Calculations with r2SCAN+D3(BJ), run in the unnamed code, provide the band gap, density and mean nearest-neighbour distance of the 14 crystals that contain sulfur listed below. The mean atomic mass given in the table is derived from the composition rather than from the calculations.

| crystal | structure | mean atomic mass (u) | band gap (eV) | density (g/cm³) | mean nearest-neighbour distance (Å) |
|---|---|---|---|---|---|
| CuCSN | P6_3mc | 30.41 | 2.097 | 3.038 | 1.47 |
| Ga2Se2S3 | C2/m | 56.22 | 1.356 | 4.106 | 2.36 |
| Nb2SeS3Br4 | Cm | 68.06 | 1.426 | 4.599 | 2.43 |
| Zn4Cd4SeS7 | P3m1 | 63.41 | 1.754 | 4.690 | 2.41 |
| ZrHf3S8 | P-3m1 | 73.60 | 1.266 | 5.444 | 2.54 |
| TiWS4 | Imma | 59.99 | 0.000 | 5.469 | 2.41 |
| Sn3Se5S | Cm | 87.01 | 1.033 | 5.600 | 2.66 |
| WMo3SeS7 | Cm | 64.59 | 0.979 | 5.879 | 2.41 |
| Ti2W2Te3S5 | Cm | 83.88 | 0.000 | 6.573 | 2.48 |
| MoTeS | P6_3mc | 85.20 | 0.588 | 6.685 | 2.52 |
| Hf2WMoSe3S5 | Pm | 86.17 | 0.000 | 6.841 | 2.48 |
| W2Mo2Se3S5 | P3m1 | 79.73 | 0.368 | 7.022 | 2.44 |
| PtS2 | CdI2 type | 86.40 | 0.763 | 7.742 | 2.39 |
| WTeS | R3m | 114.50 | 0.754 | 8.974 | 2.52 |

As a rule, those crystals whose density is higher have a band gap that is smaller. An exception is PtS2 compared with TiWS4. Its density is higher: 7.742 g/cm³ versus 5.469 g/cm³. Its band gap is larger: 0.763 eV versus 0.000 eV. WTeS and Ti2W2Te3S5 also run against the tendency: the density is higher for WTeS, at 8.974 g/cm³ compared with 6.573 g/cm³, while the band gap of WTeS, 0.754 eV, is larger than that of Ti2W2Te3S5, 0.000 eV. A similar density does not imply a similar band gap: ZrHf3S8 and TiWS4 have densities of 5.444 g/cm³ and 5.469 g/cm³ but band gaps of 1.266 eV and 0.000 eV. Those 6 crystals in the table that contain tungsten average 0.350 eV in band gap, while the others average 1.285 eV.